## Crystals that contain germanium, calculated band gaps

Calculations with HSE03 in the unnamed plane-wave code gave the band gaps of 9 crystals that contain germanium, which are listed here. All structures were relaxed with PBEsol before these calculations. No calculation is involved in the mean atomic mass, which is determined by the formula.

| crystal | mean atomic mass (u) | band gap (eV) |
|---|---|---|
| CaGeSnPb5O2 (Amm2) | 129.9 | 0.00 |
| GaGeSbTe4 (I-4m2) | 110.6 | 0.00 |
| GaRu3Ge2 (P6/mmm) | 86.4 | 0.00 |
| Ge7Sn (P3m1) | 78.4 | 0.00 |
| Si3Ge2Sn (Cm) | 58.0 | 0.58 |
| Ge3P2N2 (P2_1/m) | 44.0 | 0.75 |
| SiGe2SnO8 (P-1) | 35.0 | 3.48 |
| MgGeN2 (R-3m) | 31.2 | 3.47 |
| Ca2GeO4 (P2_1/c) | 31.0 | 5.52 |

Averaged over the 3 crystals that contain oxygen, the band gap is 3.00 eV, against 0.80 eV for the rest. Where the band gap is larger, the mean atomic mass is usually lower. The tendency does not hold for SiGe2SnO8 and MgGeN2. Although SiGe2SnO8 has the larger band gap, 3.48 eV compared with 3.47 eV, its mean atomic mass of 35.0 u is higher than the 31.2 u of MgGeN2.